### Survey of formation energy and mean nearest-neighbour distance across crystals of space group P-4m2

The following 11 crystals of space group P-4m2 were calculated with r2SCAN. The program was VASP 6.6.1. The table shows their formation energy and mean nearest-neighbour distance. The mean atomic mass depends only on the formula. It is therefore not an outcome of the calculations.

```
crystal     formation energy (eV/atom)  mean nearest-neighbour distance (Å)  mean atomic mass (u)
ZnGeAs2                        −0.2055                                 2.44                  72.0
In3CuP2Te2                     −0.3578                                 2.57                  90.6
SiSn2Pb                         0.1971                                 2.71                 118.2
Nb6InPt                        −0.2705                                 2.65                 108.4
Li3MgIn4                       −0.2486                                 3.02                  63.1
CsKAl2F8                       −3.5276                                 1.89                  31.5
NbGa2W5                        −0.0319                                 2.57                 143.9
Hf8N5                          −1.5583                                 2.21                 115.2
V5CrSi2                        −0.4656                                 2.39                  45.4
YCuS2                          −1.4060                                 2.43                  54.1
Li2NbSe2                       −0.7202                                 2.57                  52.9
```

The mean nearest-neighbour distance and the formation energy tend to rise together. Where the mean nearest-neighbour distance is larger, the formation energy is mostly higher too. In3CuP2Te2 is an exception. Its mean nearest-neighbour distance is larger than that of ZnGeAs2 (2.57 Å against 2.44 Å). Yet its formation energy, −0.3578 eV/atom, is lower than that of ZnGeAs2, −0.2055 eV/atom. Another exception appears when Nb6InPt is compared with NbGa2W5. Nb6InPt has a larger mean nearest-neighbour distance (2.65 Å against 2.57 Å). Its formation energy is still lower (−0.2705 eV/atom against −0.0319 eV/atom). Among these crystals, the mean nearest-neighbour distance of Li3MgIn4 is largest, namely 3.02 Å. That of CsKAl2F8 is smallest, namely 1.89 Å.